I calculated the maximum zone-centre phonon frequencies without LO shift of 11 crystals of three elements with MACE-MPA-0 in MACE and list the results in the table below. The mean atomic mass is taken from the formula of each crystal and does not come from the computations.

| crystal | structure | mean atomic mass (u) | max. phonon at Γ, no LO shift (cm⁻¹) |
|---|---|---|---|
| TiWO5 | I4mm | 45 | 919.4 |
| Fe3CoB4 | Pm | 34 | 714.8 |
| GeSn2C2 | R3m | 67 | 658.1 |
| VWN2 | P3m1 | 66 | 500.7 |
| ZnCuO2 | P-4m2 | 40 | 459.5 |
| CaSnO2 | R3m | 48 | 443.9 |
| CaPbO2 | Pmma | 70 | 295.3 |
| VMnAs2 | P-3m1 | 64 | 236.7 |
| Co2RuSi | Heusler | 62 | 219.9 |
| GdNiSb | half-Heusler | 113 | 161.0 |
| In3Au8Bi | P-6m2 | 177 | 143.4 |

- I find the highest maximum zone-centre phonon frequency without LO shift for TiWO5 and the lowest for In3Au8Bi, at 919.4 cm⁻¹ and 143.4 cm⁻¹ respectively.
- As a rule, though not without exceptions, the crystals with a higher maximum zone-centre phonon frequency without LO shift are those whose mean atomic mass is lower.
- An exception is found for GeSn2C2 and CaSnO2: the maximum zone-centre phonon frequency without LO shift of GeSn2C2 is higher (658.1 cm⁻¹ against 443.9 cm⁻¹), yet its mean atomic mass is higher (67 u against 48 u).